Computed mean nearest-neighbour distance and surface energy of films with (110) faces

This entry collects the mean nearest-neighbour distance and surface energy of 13 films with (110) faces. All values come from PET-OMAD-S calculations run in UPET.

```
crystal         crystal structure    film  mean nearest-neighbour distance (Å)  surface energy (J/m²)
WMoSi4(110)                  Cmme   5.9 Å                                2.424                    2.7
Nb2CN(110)                 P4/mmm   8.8 Å                                2.143                    1.2
ZrC(110)                rock salt   8.3 Å                                2.239                    3.5
AlCuSe2(110)                I-42d   4.0 Å                                2.342                    0.4
NbAlRu2(110)               P4/mmm   4.4 Å                                2.544                    2.3
MgAlAg2(110)              Heusler   4.6 Å                                2.728                    0.8
Nb(110)                       bcc  11.5 Å                                2.772                    2.1
Zr2CN(110)                 P4/mmm   4.7 Å                                2.168                    1.6
CuBS2(110)                  I-42d   7.1 Å                                1.961                    0.4
AlGa2As3(110)              Cmc2_1  11.8 Å                                2.426                    0.6
ScAl2GaN4(110)               P4mm   4.3 Å                                2.016                    1.1
ZnCdTe2(110)                I-42d   4.5 Å                                2.616                    0.2
MgO(110)                rock salt   9.0 Å                                2.041                    2.3
```

Of the crystals in the table, ZrC(110) has the highest surface energy, at 3.5 J/m², and ZnCdTe2(110) has the lowest, at 0.2 J/m². No consistent pattern links the mean nearest-neighbour distance to the surface energy among these crystals.